The table below lists the effective electron mass, band gap and effective hole mass of 12 crystals that contain aluminium, as calculated with PBEsol in VASP. The structures used here are those obtained from a previous relaxation with PBE. Of the quantities listed, only the mean atomic mass is independent of the calculations, since it is fixed by the formula.

| crystal | electron mass (mₑ) | band gap (eV) | hole mass (mₑ) | mean atomic mass (u) |
|---|---|---|---|---|
| Al5BiSb4 (I-4m2) | 0.1 | 0.828 | 0.1 | 83.1 |
| Al5GaInAs6P (Cm) | 0.1 | 1.065 | 0.2 | 57.1 |
| Al5AsP4 (R3m) | 0.3 | 1.211 | 0.4 | 33.4 |
| YAl2InO6 (R32) | 0.3 | 2.172 | 0.7 | 35.4 |
| Sc3AlGa2N6 (Cm) | 0.3 | 2.373 | 0.8 | 32.1 |
| BaHfAl2O6 (Imm2) | 1.5 | 3.771 | 1.1 | 46.6 |
| ScAl2GaB2N6 (Cm) | 0.9 | 2.638 | 1.3 | 22.9 |
| AlGaIn2O6 (R3) | 0.2 | 1.910 | 1.7 | 42.2 |
| K2NaAlAsP (Ima2) | 0.2 | 1.162 | 2.3 | 39.0 |
| LaAl2BiO6 (R3) | 0.4 | 3.148 | 2.4 | 49.8 |
| BeAlGaO4 (P2_1/m) | 0.4 | 3.260 | 2.6 | 24.2 |
| Be2AlGa3O8 (Pm) | 0.4 | 2.867 | 2.9 | 27.3 |

The band gap is largest for BaHfAl2O6, at 3.771 eV, and smallest for Al5BiSb4, at 0.828 eV. Crystals with a larger effective electron mass tend, on the whole, to have a larger band gap as well.

ScAl2GaB2N6 departs from this tendency. Its effective electron mass is larger than that of LaAl2BiO6 (0.9 mₑ against 0.4 mₑ), yet its band gap is smaller (2.638 eV against 3.148 eV). The mean band gap is 1.146 eV among the 3 crystals that contain phosphorus and 2.552 eV among those that do not. The band gaps reported here were obtained with PBEsol, which usually gives values smaller than measured ones. Calculations such as these do not indicate whether all of the crystals can be made. Certain of them exist solely on paper.